**Calculated band gap on the k-point mesh and net spin moment per atom for crystals that contain strontium**

The table lists the band gap on the k-point mesh and net spin moment per atom of 15 crystals that contain strontium, calculated with r2SCAN in VASP 6.6.1. All calculations use structures relaxed earlier with PBE+U. A gap below 0.1 eV counts as zero. The mean atomic mass is not a calculated result but follows from the formula.

| crystal | gap on the k-point mesh (eV) | mean atomic mass (u) | net moment per atom (μB) |
|---|---|---|---|
| Sr2ScMn3O7 (Pmmm) | 0.00 | 38.23 | 0.96 |
| Sr5Cr3O10 (I4/mmm) | 0.00 | 41.89 | 0.06 |
| SrMnCuF6 (P-31c) | 0.00 | 35.57 | 0.44 |
| Sr2FeSi2O7 (P-42_1m) | 1.07 | 33.27 | 0.00 |
| SrNi4O7 (C2/c) | 0.80 | 36.20 | 0.00 |
| Sr3CaCo2O6 (Cm) | 0.95 | 43.07 | 0.00 |
| Sr5Co2MoO10 (I4/mmm) | 0.00 | 45.11 | 0.41 |
| SrCr2Ni2O8 (P1) | 0.00 | 33.61 | 0.46 |
| Sr3Ca3V5O15 (P1) | 0.34 | 33.76 | 0.27 |
| Ba2SrMn2O6 (I4/mmm) | 0.00 | 51.65 | 0.73 |
| Sr8VPt3O16 (I-4) | 0.20 | 56.90 | 0.04 |
| Sr4Cr6SO16 (C2) | 0.47 | 35.20 | 0.00 |
| Sr2CoReO6 (I4/m) | 0.39 | 51.64 | 0.00 |
| Sr2FeAs2O8 (C2/m) | 1.70 | 39.15 | 0.00 |
| SrTi2V2O9 (P1) | 0.32 | 30.66 | 0.14 |

Averaged over the 3 crystals that contain manganese, the net spin moment per atom is 0.71 μB. The remaining crystals average 0.12 μB. Where the band gap on the k-point mesh is larger, the net spin moment per atom is mostly smaller. Sr3Ca3V5O15 runs against this: its band gap on the k-point mesh is larger than that of Sr5Cr3O10 (0.34 eV against 0.00 eV), but its net spin moment per atom is larger (0.27 μB against 0.06 μB).